### Computed effective hole mass and effective electron mass for crystals of two elements

The table lists the effective hole mass and effective electron mass of 9 crystals of two elements, calculated with mBJ in VASP. Structural relaxation was done separately, with PBEsol, before these calculations. Only the chemical formula is needed for the mean atomic mass, so it is not a result of the calculations.

```
crystal,hole mass (mₑ),mean atomic mass (u),electron mass (mₑ)
SiO2 (P4_32_12),2.342,20,0.6
Li3Sb (P6_3/mmc),0.516,36,0.3
Ga2O3 (R-3c),1.633,37,0.3
Na2Se (antifluorite),1.481,42,0.4
Na3Sb (P6_3/mmc),0.601,48,0.2
ZnS (wurtzite),0.661,49,0.3
SiGe (zinc blende),0.189,50,0.3
LiI (rock salt),0.789,67,0.6
ZnSe (zinc blende),0.398,72,0.2
```

- Of the crystals listed, SiO2 has the largest effective hole mass (2.342 mₑ) and SiGe the smallest (0.189 mₑ).
- In general, the effective electron mass is larger where the effective hole mass is larger.
- Na3Sb and SiGe run against this tendency. The effective hole mass is 0.601 mₑ for Na3Sb and 0.189 mₑ for SiGe, but the effective electron mass of Na3Sb, 0.2 mₑ, is smaller than that of SiGe, 0.3 mₑ.